For 11 crystals of space group Cmmm, the net spin moment per atom and formation energy were computed at the PBE level with VASP. The table gives the results.

| crystal | net moment per atom (μB) | formation energy (eV/atom) |
|---|---|---|
| CoNi2Cu | 0.68 | 0.061 |
| Lu4Fe13C4 | 1.07 | -0.085 |
| VZn12Fe | 0.29 | 0.065 |
| LaNi2Pt3 | 0.12 | -0.626 |
| La5Mg11Co6 | 0.06 | -0.066 |
| SrFe4PbO6 | 1.02 | -1.245 |
| MnFe2 | 1.73 | 0.062 |
| Fe5CuPt2 | 1.83 | -0.087 |
| FeCoPt2 | 1.41 | -0.166 |
| MgNiF4 | 0.33 | -2.627 |
| LaEuAl8 | 0.70 | -0.326 |

Of all entries, VZn12Fe has the highest formation energy, 0.065 eV/atom, and MgNiF4 the lowest, -2.627 eV/atom. We find no clear link between the net spin moment per atom and the formation energy for this set of crystals. Among the 3 crystals that contain nickel, the formation energy averages -1.064 eV/atom. Outside this group the average is -0.231 eV/atom.